The table lists the calculated change in volume per atom and distance to the site's neighbours of 8 point defects in crystals that contain titanium. All values were obtained with GFN1-xTB in tblite.

```json
[
  {"crystal": "Ti5C2N3", "crystal structure": "C2/m", "defect": "Pb-doped, cell of 30 atoms", "change in volume (%)": 1.33, "mean distance to neighbours (Å)": 2.253},
  {"crystal": "Ti", "crystal structure": "hcp", "defect": "6.25% Mg", "change in volume (%)": -2.45, "mean distance to neighbours (Å)": 2.927},
  {"crystal": "Ti4C3", "crystal structure": "C2/m", "defect": "6.25% Pb, +3% biaxial strain in the (10-10) plane", "change in volume (%)": 2.42, "mean distance to neighbours (Å)": 2.309},
  {"crystal": "TiN", "crystal structure": "I4/mmm", "defect": "Se-doped, −0.75% biaxial strain in the (001) plane, cell of 32 atoms", "change in volume (%)": 3.41, "mean distance to neighbours (Å)": 2.347},
  {"crystal": "Ti2CN", "crystal structure": "Pmmn", "defect": "S-doped, cell of 32 atoms", "change in volume (%)": 3.92, "mean distance to neighbours (Å)": 2.315},
  {"crystal": "Ti6CN5", "crystal structure": "P2/m", "defect": "10% P", "change in volume (%)": 5.49, "mean distance to neighbours (Å)": 2.327},
  {"crystal": "Ti2C", "crystal structure": "I4_1/amd", "defect": "N-doped, cell of 24 atoms", "change in volume (%)": -0.46, "mean distance to neighbours (Å)": 2.113},
  {"crystal": "Ti4C3N", "crystal structure": "Pm-3m", "defect": "S-doped, cell of 32 atoms", "change in volume (%)": 3.36, "mean distance to neighbours (Å)": 2.331}
]
```

A systematic dependence of the change in volume per atom on the distance to the site's neighbours cannot be identified from these data.